Calculated mean nearest-neighbour distance and elastic constant C11 of crystals that contain aluminium

This table collects the mean nearest-neighbour distance and elastic constant C11 of 12 crystals that contain aluminium. The values come from SevenNet-l3i5 calculations carried out in SevenNet.

\begin{tabular}{lrr}
\hline
crystal & mean nearest-neighbour distance (Å) & C11 (GPa) \\
\hline
Nb3AlPtMo3 (R3) & 2.6066 & 294.1 \\
Al3Ga2In2P7 (I-4m2) & 2.4166 & 130.0 \\
AlMo3 (Fm-3m) & 2.7208 & 268.2 \\
Ta3NbAl4 (I4/mmm) & 2.8641 & 187.1 \\
Al2BSb2As (P3m1) & 2.4658 & 65.0 \\
La2YAlO6 (R-3) & 2.0678 & 248.3 \\
AlPd (CsCl type) & 2.6641 & 147.6 \\
Al7Pd3 (Im-3m) & 2.5861 & 171.7 \\
Al2Co (CdI2 type) & 2.4543 & 280.1 \\
La2AlRuO6 (R-3) & 2.0377 & 261.1 \\
RbAlSiO4 (P6\_3) & 1.8608 & 101.1 \\
Ti3Al2Mo3C4 (P-3m1) & 2.2354 & 280.3 \\
\hline
\end{tabular}

Of all entries, Nb3AlPtMo3 has the highest elastic constant C11, at 294.1 GPa. Al2BSb2As has the lowest, at 65.0 GPa. Within this set, the elastic constant C11 does not follow the mean nearest-neighbour distance in any recognizable way. The mean nearest-neighbour distance hardly separates Nb3AlPtMo3 (2.6066 Å) from Al7Pd3 (2.5861 Å). Their elastic constants C11, 294.1 GPa and 171.7 GPa, differ distinctly.